Calculated effective electron mass and minimum direct gap for crystals that contain oxygen

Below are effective electron mass and minimum direct gap for 9 crystals that contain oxygen. They come from calculations with PBE, carried out in VASP. Before these calculations, all structures were relaxed with PBEsol.

```
crystal            electron mass (mₑ)  minimum direct gap (eV)
LaYAl2O6 (Imm2)                  0.83                    4.226
SiCO4 (P6_3mc)                   0.63                    5.761
HfSi2O6 (C222)                   0.57                    5.244
Si2CO6 (C222)                    0.55                    6.013
Ge2CO6 (C222)                    0.48                    3.499
ZrGeO4 (R-3m)                    0.48                    2.176
GaInBi2O6 (P-6m2)                0.39                    1.971
ZrSnPb2O6 (I4mm)                 0.33                    2.703
InCu7O4 (C2/m)                   0.16                    0.521
```

The largest effective electron mass in the table belongs to LaYAl2O6 (0.83 mₑ), the smallest to InCu7O4 (0.16 mₑ). In most pairs of crystals, the one with the larger minimum direct gap also has the larger effective electron mass. Compare Si2CO6 and LaYAl2O6: minimum direct gap 6.013 eV and 4.226 eV, effective electron mass 0.55 mₑ and 0.83 mₑ. Here the crystal with the larger minimum direct gap has the smaller effective electron mass, against the trend.